# Crystals that contain silver: calculated densities of states near the Fermi level

The densities of states near the Fermi level of 17 crystals that contain silver are listed below. They were computed with FLEUR, using PBE. The geometry of each crystal was relaxed beforehand, using PBEsol. The mean atomic mass follows directly from the formula. No calculation is needed for it.

```
crystal      structure  mean atomic mass (u)  DOS within 0.2 eV of the Fermi level (states/eV per atom)
Cd3Ag2          P4/mmm                 110.6                                                       0.24
Ag3Sn            Fm-3m                 110.6                                                       0.22
NaAgHgO2          I4mm                  72.7                                                       0.11
InAg2             R-3m                 110.2                                                       0.31
GaAgSO            P3m1                  56.4                                                       0.39
AlAg             P-3m1                  67.4                                                       0.30
AgHg2F3          P-3m1                  94.3                                                       0.26
InCuAgAu          P3m1                 120.8                                                       0.23
Ag2Bi             R-3m                 141.6                                                       0.31
In4AgAuSn4          C2                 123.9                                                       0.43
Zr2Ag           I4/mmm                  96.8                                                       0.63
Ag2F         CdI2 type                  78.2                                                       0.12
CdAg5Sn2          Pmm2                 111.1                                                       0.25
AgW3              Cmmm                 164.8                                                       0.62
AgMo         CsCl type                 101.9                                                       1.33
BaAg5           P6/mmm                 112.8                                                       0.44
NiCu2Ag3Sb2       Amm2                  94.1                                                       0.36
```

The density of states near the Fermi level ranges from 0.11 states/eV per atom for NaAgHgO2 to 1.33 states/eV per atom for AgMo. Knowing the mean atomic mass of a crystal here says little about its density of states near the Fermi level.